Ionisation energy, surface energy and band gap of films that contain oxygen

The table lists the ionisation energy, surface energy and band gap of 9 films that contain oxygen, calculated with optB88-vdW in CP2K.

| crystal | crystal structure | film | ionisation energy (eV) | surface energy (J/m²) | band gap (eV) |
|---|---|---|---|---|---|
| ZrO2(100) | P4_2/nmc | 5.4 Å | 5.2 | 2.0 | 2.51 |
| HfO2(001) | P2_1/c | 10.3 Å | 7.3 | 1.9 | 3.72 |
| ZrTiO4(010) | P2_12_12 | 12.8 Å | 6.9 | 1.4 | 2.69 |
| HfSnO4(100) | Cmmm | 16.9 Å | 7.7 | 1.2 | 1.14 |
| GeO2(0001) | P3_221 | 7.7 Å | 8.5 | 1.2 | 2.58 |
| LaCO(010) | C2/m | 5.9 Å | 4.5 | 1.1 | 2.81 |
| Li2O(010) | Pnma | 6.2 Å | 4.0 | 1.0 | 2.36 |
| TiO2(100) | I4_1/amd | 5.7 Å | 7.2 | 0.9 | 2.14 |
| LiNbO3(0001) | R-3 | 4.7 Å | 6.9 | 0.5 | 3.98 |

In this set the ionisation energy does not follow the surface energy in any clear way. The ionisation energy ranges from 4.0 eV for Li2O(010) up to 8.5 eV for GeO2(0001).